Calculated distance to the site's neighbours and maximum gap near the Fermi level of point defects in crystals that contain aluminium

The table below gives the calculated distance to the site's neighbours and maximum gap near the Fermi level of 8 point defects in crystals that contain aluminium, obtained with PBEsol in VASP.

| crystal | crystal structure | defect | mean distance to neighbours (Å) | max. gap near the Fermi level (eV) |
|---|---|---|---|---|
| AlGaO3 | R-3 | 12.5% Si | 1.85 | 3.90 |
| MgAl2C2 | P-3m1 | 16.7% P | 2.39 | 1.57 |
| Al2GaP3 | Imm2 | Si-doped, −2% biaxial strain in the (100) plane, cell of 30 atoms | 2.27 | 1.13 |
| Al2AsP | Cm | 5.56% Cd | 2.56 | 1.13 |
| AlGaCu2O4 | C2/m | Sn-doped, +2.4% biaxial strain in the (10-10) plane, cell of 32 atoms | 2.10 | 0.72 |
| AlGa5As2P4 | P3m1 | 20% Zn | 2.37 | 0.66 |
| Sc5Al2N7 | I-4m2 | 14.3% C | 2.11 | 0.35 |
| Al2Ga2SbAs3 | Pmm2 | Ge-doped, cell of 32 atoms | 2.44 | 0.27 |

Of these crystals, Al2AsP with 5.56% Cd has the largest distance to the site's neighbours, at 2.56 Å, whilst AlGaO3 with 12.5% Si has the smallest distance to the site's neighbours, at 1.85 Å. In this table there is no clear relation between distance to the site's neighbours and maximum gap near the Fermi level. Splitting the table, the 3 crystals that contain arsenic give a mean distance to the site's neighbours of 2.46 Å, the remainder 2.14 Å.